Below are formation energy, density, volume per atom and maximum atomic spin moment for 11 crystals that contain manganese. Every value comes from PBEsol calculations done in VASP.

```
crystal    structure  formation energy (eV/atom)  density (g/cm³)  volume per atom (Å³)  max. spin moment of an atom (μB)
Mn2Fe5Co        Amm2                        0.07             8.62                10.794                               2.1
MnFeCoNi        P4mm                        0.00             9.17                10.346                               2.2
MnCdTeSe         R3m                       -0.24             5.35                29.002                               4.3
Mn3InN         Pm-3m                       -0.25             8.72                11.189                               1.1
MnHgS2           R3m                       -0.28             5.74                23.136                               4.3
MnPd2Ge      Heusler                       -0.31             9.86                14.332                               3.8
MnMoB4          Pmmm                       -0.31             6.63                 8.108                               2.2
SrMnBi2       P4/nmm                       -0.33             8.20                28.376                               3.7
MnMo2B2       P4/mbm                       -0.51             8.61                10.356                               2.0
Mn4FeCuS8      F-43m                       -0.61             4.65                15.205                               2.4
MnCoP           Pnma                       -0.72             7.40                10.830                               2.6
```

As a rule, though with exceptions, the maximum atomic spin moment is larger in crystals whose volume per atom is larger. Compared with MnFeCoNi, Mn3InN has a larger volume per atom, 11.189 Å³ against 10.346 Å³, and nevertheless a smaller maximum atomic spin moment, 1.1 μB against 2.2 μB. At the top of the range sits MnCdTeSe, with a volume per atom of 29.002 Å³. MnMoB4 is at the bottom with 8.108 Å³. Among the 3 crystals that contain cobalt, the mean volume per atom comes to 10.657 Å³, while the others have a mean of 17.463 Å³.